### Calculated volume per atom, elastic constant C12 and density for crystals of four elements

This brief covers 18 crystals of four elements. For each, it gives volume per atom, elastic constant C12 and density. The values come from PBE calculations run in the unnamed plane-wave code.

```
crystal      structure  volume per atom (Å³)  C12 (GPa)  density (g/cm³)
K4ZnBiAs           R3m                 41.81          8            2.869
BaCaNCl            R3m                 23.39         34            4.027
AlInAsP           P3m1                 24.86         42            4.136
ScAl3In2N6        P3m1                 13.04        101            4.666
Al3GaIn2Sb6       P3m1                 32.16         30            4.779
Zn4SiGeO8          I-4                 12.16        107            4.780
ZnBeTeSe          P3m1                 23.12         36            5.044
Be3HgTe2S2         R3m                 21.53         39            5.272
YSc2GaN4           R3m                 11.84        125            5.339
GaBSbAs           P3m1                 21.25         39            5.416
LiInTeSe          P3m1                 24.94         33            5.464
ScAlIn2O6           R3                 11.68        149            5.651
Cd3Hg2Se2S3        R3m                 27.82         38            5.924
K2IrMoO6        P4/mmm                 12.27        127            6.255
V2MnCoAs2          R3m                 14.06        126            7.196
ZrTi2Pb3O9       P-3m1                 13.35         78            7.898
Ba2AuPtAs2       P-6m2                 27.32         59            8.273
Hf3TiC2N2         P4mm                 11.72        141           11.252
```

The elastic constant C12 and the volume per atom tend to move in opposite directions. Crystals with a higher elastic constant C12 mostly have a smaller volume per atom. The trend fails for Ba2AuPtAs2 and ZnBeTeSe. By elastic constant C12, Ba2AuPtAs2 is ahead: 59 GPa against 36 GPa. By volume per atom, the result is larger for Ba2AuPtAs2: 27.32 Å³ against 23.12 Å³. ScAlIn2O6 has the highest elastic constant C12 in the table: 149 GPa. K4ZnBiAs has the lowest: 8 GPa. PBE usually gives volumes slightly larger than measured. Densities therefore come out slightly too low.